The table lists effective electron mass, band gap and effective hole mass for 8 crystals that contain arsenic, calculated with rSCAN in GPAW. These calculations start from structures that had already been relaxed with r2SCAN.

\begin{tabular}{lrrrr}
\hline
crystal & structure & electron mass (mₑ) & band gap (eV) & hole mass (mₑ) \\
\hline
In5As3P2 & Imm2 & 0.028 & 0.35 & 0.074 \\
Ga4SbAs3 & Pmm2 & 0.039 & 0.49 & 0.089 \\
KSnAs & P6\_3mc & 0.111 & 0.63 & 0.354 \\
Al2CuAsSe2 & I-4m2 & 0.204 & 1.13 & 0.440 \\
Al4Cu2AsPSe4 & C222 & 0.262 & 1.21 & 0.493 \\
Al2Ga6AsP7 & P3m1 & 0.299 & 1.62 & 0.346 \\
Al6As5P & Pm & 0.311 & 1.69 & 0.279 \\
Ag3AsO3 & R3c & 1.012 & 2.09 & 1.095 \\
\hline
\end{tabular}

Every crystal holds the same position whether the table is sorted by effective electron mass or by band gap.

Keep in mind that these calculations say nothing about whether every crystal here can actually be made. Some exist only on paper.